Crystals of space group P-6m2: density and maximum zone-centre phonon frequency without LO shift

The table below lists the density and maximum zone-centre phonon frequency without LO shift of 19 crystals of space group P-6m2, calculated with SevenNet-0+D3(BJ) in SevenNet.

\begin{tabular}{lrr}
\hline
crystal & density (g/cm³) & max. phonon at Γ, no LO shift (cm⁻¹) \\
\hline
Lu4P2O3 & 8.918 & 568 \\
GaTlBi2O6 & 8.704 & 608 \\
AlGaBi2O6 & 7.663 & 745 \\
LiBiO2 & 6.653 & 339 \\
ScNbAs2 & 6.430 & 239 \\
MoSeS & 6.162 & 436 \\
GaInTe2 & 5.628 & 242 \\
GaInTeSe & 5.510 & 245 \\
Ga2TeSe & 5.293 & 280 \\
GaInSe2 & 5.207 & 265 \\
In2SeS & 5.104 & 284 \\
Al2GaInO6 & 5.056 & 834 \\
Sc2GaInO6 & 5.053 & 696 \\
GaSe & 4.979 & 285 \\
InS & 4.685 & 305 \\
GaInS2 & 4.356 & 320 \\
Al2CO & 3.265 & 759 \\
Al2SeS & 3.005 & 512 \\
TiSiO4 & 1.864 & 1192 \\
\hline
\end{tabular}

No clear trend linked the density to the maximum zone-centre phonon frequency without LO shift in this set of crystals. Although their densities were close, 5.104 g/cm³ for In2SeS and 5.056 g/cm³ for Al2GaInO6, the maximum zone-centre phonon frequency without LO shift differed clearly: 284 cm⁻¹ against 834 cm⁻¹. The highest density in the table was found for Lu4P2O3, at 8.918 g/cm³. The lowest density was that of TiSiO4, at 1.864 g/cm³.